# Table: formation energy, mean nearest-neighbour distance and density for crystals of space group P6_322

For 6 crystals of space group P6_322 we calculated the formation energy, mean nearest-neighbour distance and density with PBE in CP2K, and the results are in the table below. Unlike the other columns, the mean atomic mass needs no calculation beyond the formula.

```
crystal  formation energy (eV/atom)  mean nearest-neighbour distance (Å)  mean atomic mass (u)  density (g/cm³)
Al5W                         -0.155                                 2.76                 53.12             5.71
Nb3CN2                       -0.961                                 2.23                 53.12             8.03
Nb3C2N                       -0.728                                 2.24                 52.79             7.86
TaAl5                        -0.159                                 2.80                 52.64             5.36
Al5Mo                        -0.246                                 2.76                 38.48             4.13
NbAl5                        -0.207                                 2.81                 37.97             3.85
```

There is a rough trend that the density is lower where the mean nearest-neighbour distance is larger. TaAl5 and Al5Mo go the other way. Although the mean nearest-neighbour distance of TaAl5 (2.80 Å) is larger than that of Al5Mo (2.76 Å), the density of TaAl5 (5.36 g/cm³) is higher than that of Al5Mo (4.13 g/cm³). In terms of mean nearest-neighbour distance, Nb3CN2 sits at the low end with 2.23 Å and NbAl5 at the high end with 2.81 Å.